Computed ionisation energy and minimum direct gap across sheets that contain tin

The table below lists the ionisation energy and minimum direct gap of 7 sheets that contain tin, all calculated with r2SCAN+rVV10 in VASP 6.6.1. The atoms sit where a prior relaxation with rev-vdW-DF2 placed them.

| crystal | form | ionisation energy (eV) | minimum direct gap (eV) |
|---|---|---|---|
| SnSO4 | 2 layers | 8.39 | 4.234 |
| PtSnSe4 | 2 layers | 5.97 | 1.312 |
| GeSnPCl | single layer | 5.76 | 1.581 |
| HfSnO3 | 2 layers | 5.29 | 3.715 |
| Sn2AsBr | 2 layers | 5.26 | 1.093 |
| GeSnS2 | single layer | 4.96 | 1.871 |
| SnO | 3 layers | 4.52 | 2.216 |

No clear pattern links ionisation energy and minimum direct gap among these crystals.